For this exercise, the maximum atomic spin moment and maximum gap near the Fermi level of 9 point defects in crystals that contain oxygen were calculated with RPBE, using Quantum ESPRESSO, and collected in the table below. We took the crystal structures as previously relaxed with PBE.

| crystal | crystal structure | defect | max. spin moment of an atom (μB) | max. gap near the Fermi level (eV) |
|---|---|---|---|---|
| K2TaNbO6 | Fm-3m | Ru-doped, cell of 40 atoms | 1.398 | 0.6 |
| K3Ta2NbO9 | P-3m1 | Ta vacancy, cell of 29 atoms | 0.870 | 1.4 |
| Mg2Zn3O5 | R3m | 20% N | 0.673 | 0.4 |
| ZrO2 | P2_1/c | 6.25% N | 0.536 | 2.8 |
| LaYNb2O8 | C2 | N-doped, cell of 24 atoms | 0.529 | 2.5 |
| Zr3GeO8 | I-42m | Ta-doped, cell of 24 atoms | 0.274 | 3.6 |
| GeO2 | P4_12_12 | Bi-doped, cell of 24 atoms | 0.244 | 2.1 |
| KNa2AuO2 | Pnnm | K vacancy, cell of 23 atoms | 0.127 | 2.2 |
| ZrSiO4 | I4_1/a | 25% In | 0.073 | 4.0 |

As a rule, though not without exceptions, the crystals with the larger maximum gap near the Fermi level were those with the smaller maximum atomic spin moment. One exception was ZrO2 with 6.25% N. Its maximum gap near the Fermi level of 2.8 eV was larger than the 2.1 eV of Bi-doped GeO2, but its maximum atomic spin moment of 0.536 μB was larger than the 0.244 μB of Bi-doped GeO2.

We also recorded an exception for Ta-doped Zr3GeO8 against the K vacancy in KNa2AuO2. With maximum gap near the Fermi level values of 3.6 eV and 2.2 eV, Ta-doped Zr3GeO8 was the one with the larger maximum gap near the Fermi level, but its maximum atomic spin moment (0.274 μB) was larger than that of the K vacancy in KNa2AuO2 (0.127 μB). Of all entries, Ru-doped K2TaNbO6 had the largest maximum atomic spin moment (1.398 μB) and ZrSiO4 with 25% In the smallest maximum atomic spin moment (0.073 μB). We split the table into the 3 crystals that contain niobium and the others. The mean maximum atomic spin moment was 0.932 μB for the first group and 0.321 μB for the second.